### Crystals with the spinel structure: volume per atom and Poisson's ratio

The table lists the volume per atom and Poisson's ratio of 12 crystals with the spinel structure, calculated with r2SCAN in VASP.

```
crystal   volume per atom (Å³)  Poisson's ratio
Hf2SiN4                 11.456            0.239
HgAl2Se4                23.072            0.328
Cr2CdSe4                22.557            0.332
Ge2SiN4                  9.355            0.192
Zr2SiN4                 11.817            0.253
Mg2SiO4                  9.322            0.225
Al2CdSe4                22.901            0.322
MgGa2O4                 10.399            0.299
SiSn2N4                 11.385            0.218
Mg2SnO4                 11.227            0.301
Cd2SnO4                 13.988            0.373
MgAl2O4                  9.412            0.274
```

As a tendency, the Poisson's ratio was higher for crystals with a larger volume per atom. Against this tendency, the Poisson's ratio of Hf2SiN4 (0.239) was lower than that of MgGa2O4 (0.299), even though its volume per atom was larger (11.456 Å³ against 10.399 Å³).

Of the entries, 5 contain silicon. Their mean Poisson's ratio was 0.225, compared with 0.318 for the others. Although Ge2SiN4 and MgAl2O4 were nearly matched in volume per atom (9.355 Å³ against 9.412 Å³), the Poisson's ratio came out at 0.192 for Ge2SiN4 and 0.274 for MgAl2O4. At 0.373, Cd2SnO4 showed the highest Poisson's ratio of the table. Ge2SiN4 showed the lowest Poisson's ratio, at 0.192.